The table lists the density of states near the Fermi level, density and minimum optical phonon frequency of 7 crystals of space group P-6m2, calculated with PBE in SIESTA.

| crystal | DOS within 0.2 eV of the Fermi level (states/eV per atom) | density (g/cm³) | min. optical phonon at Γ (cm⁻¹) |
|---|---|---|---|
| TaRuN2 | 0.93 | 11.956 | -165.4 |
| BaPtPb | 0.65 | 9.557 | 48.3 |
| BaPtSb | 0.70 | 8.263 | 60.3 |
| Ni2SbAs | 0.60 | 7.992 | 113.8 |
| TiNbSi2 | 0.49 | 5.204 | 145.3 |
| ZnCuO2 | 0.52 | 5.832 | 148.2 |
| MgCuO2 | 0.48 | 4.370 | 213.9 |

- At the two ends of the range in density stand TaRuN2, with 11.956 g/cm³, and MgCuO2, with 4.370 g/cm³.
- A higher minimum optical phonon frequency generally goes with a lower density.
- The trend does not hold for ZnCuO2 against TiNbSi2. Although ZnCuO2 has a higher minimum optical phonon frequency, 148.2 cm⁻¹ compared with 145.3 cm⁻¹, its density of 5.832 g/cm³ is higher than the 5.204 g/cm³ of TiNbSi2.

Imaginary phonon frequencies are listed here as negative values. A structure with one or more of them is not stable in this form.